## Crystals that contain arsenic: formation energy, density of states near the Fermi level and volume per atom

Below are 10 crystals that contain arsenic with their formation energy, density of states near the Fermi level and volume per atom. The values come from r2SCAN calculations run in GPAW. The mean atomic mass is not a calculated result. It follows from the chemical formula.

| crystal | formation energy (eV/atom) | DOS within 0.2 eV of the Fermi level (states/eV per atom) | volume per atom (Å³) | mean atomic mass (u) |
|---|---|---|---|---|
| AsTe (zinc blende) | 0.510 | 0.7 | 35.517 | 101.26 |
| Ti4AlAsC2 (P-6m2) | -0.910 | 0.5 | 13.610 | 39.67 |
| Co4AsC2Cl (P-6m2) | 0.228 | 0.4 | 10.815 | 46.27 |
| SrCu2As2 (I4/mmm) | -0.601 | 0.3 | 19.082 | 72.91 |
| Al3AsP2 (P-3m1) | -0.344 | 0.3 | 16.846 | 36.30 |
| SrMnAuAs2 (I-4m2) | -0.703 | 0.3 | 22.163 | 97.87 |
| Nb4AsP3 (Pmm2) | -1.031 | 0.1 | 16.360 | 67.43 |
| MgPbAs2 (P3m1) | -0.245 | 0.1 | 29.151 | 95.34 |
| YAs (rock salt) | -1.847 | 0.1 | 24.668 | 81.91 |
| InBBiAs (R3m) | 0.214 | 0.0 | 24.613 | 102.38 |

Among these crystals, AsTe has the largest volume per atom (35.517 Å³) and Co4AsC2Cl the smallest volume per atom (10.815 Å³). The volume per atom mostly follows the mean atomic mass. A higher mean atomic mass usually comes with a larger volume per atom. Co4AsC2Cl and Al3AsP2 go against this. Although Co4AsC2Cl has the higher mean atomic mass of the two (46.27 u and 36.30 u), its volume per atom of 10.815 Å³ is smaller than the 16.846 Å³ of Al3AsP2. The mean atomic mass of AsTe is 101.26 u, close to the 102.38 u of InBBiAs. The volume per atom, however, is 35.517 Å³ for AsTe and 24.613 Å³ for InBBiAs.